For each of 8 crystals of two elements, we calculated the elastic constant C44 and Young's modulus with r2SCAN+D4, using the unnamed code.

| crystal | C44 (GPa) | Young's modulus (GPa) |
|---|---|---|
| LiH (rock salt) | 53 | 96.23 |
| CdS (zinc blende) | 25 | 45.86 |
| CdSe (zinc blende) | 22 | 40.98 |
| CdTe (zinc blende) | 20 | 37.62 |
| CdSe (P4/nmm) | 18 | 35.22 |
| CuBr (zinc blende) | 16 | 30.68 |
| ZnSe (P4/nmm) | 15 | 42.21 |
| AgBr (zinc blende) | 3 | 4.86 |

In this set, a higher Young's modulus generally comes with a higher elastic constant C44, although the relation is not strict. The trend has exceptions. ZnSe has a higher Young's modulus than CdTe (42.21 GPa against 37.62 GPa), yet its elastic constant C44, 15 GPa, is lower than that of CdTe, 20 GPa. LiH has the highest Young's modulus in the set, at 96.23 GPa, while the lowest Young's modulus belongs to AgBr, at 4.86 GPa. The Young's modulus drops steadily as we move down the group in CdS 45.86 GPa, CdSe (zinc blende) 40.98 GPa, CdTe 37.62 GPa.